Results for point defects in crystals that contain titanium: substitution energy and density of states near the Fermi level

This table holds calculated substitution energy and density of states near the Fermi level for 10 point defects in crystals that contain titanium. The calculations used LDA and were run in Quantum ESPRESSO 7.5.

| crystal | crystal structure | defect | substitution energy (eV) | DOS within 0.4 eV of the Fermi level (states/eV per atom) |
|---|---|---|---|---|
| HfTi2CN2 | P-3m1 | V-doped, cell of 24 atoms | 1.34 | 0.33 |
| Ti3Hg | Cu3Au type | Ga-doped, cell of 32 atoms | -0.99 | 1.26 |
| HfTi3Si8 | C222 | Zr-doped, cell of 24 atoms | 0.11 | 0.33 |
| Ti3V2Si3 | P6_3/mcm | Mn-doped, cell of 32 atoms | 0.23 | 0.70 |
| Ti6C5N | C2/m | O-doped, cell of 36 atoms | -4.63 | 0.24 |
| TiMoN2 | P-6m2 | O-doped, cell of 36 atoms | -1.09 | 0.33 |
| TiTaCo6 | P4/mmm | Hf-doped, cell of 32 atoms | 0.20 | 1.17 |
| ZrHf2TiSi8 | Pm | As-doped, cell of 24 atoms | 0.44 | 0.30 |
| ZrTi3Si4 | Pm | W-doped, cell of 32 atoms | 1.76 | 0.41 |
| ZrTiN2 | R-3m | Hf-doped, cell of 28 atoms | -0.09 | 0.38 |

There is no clear trend linking the density of states near the Fermi level to the substitution energy in these results. In this set, Ga-doped Ti3Hg has the highest density of states near the Fermi level and O-doped Ti6C5N the lowest density of states near the Fermi level, with values of 1.26 states/eV per atom and 0.24 states/eV per atom. The 4 crystals that contain nitrogen have a mean density of states near the Fermi level of 0.32 states/eV per atom, the others a mean of 0.69 states/eV per atom. Defect energies are for atoms exchanged with the pure elements, and the defects are neutral.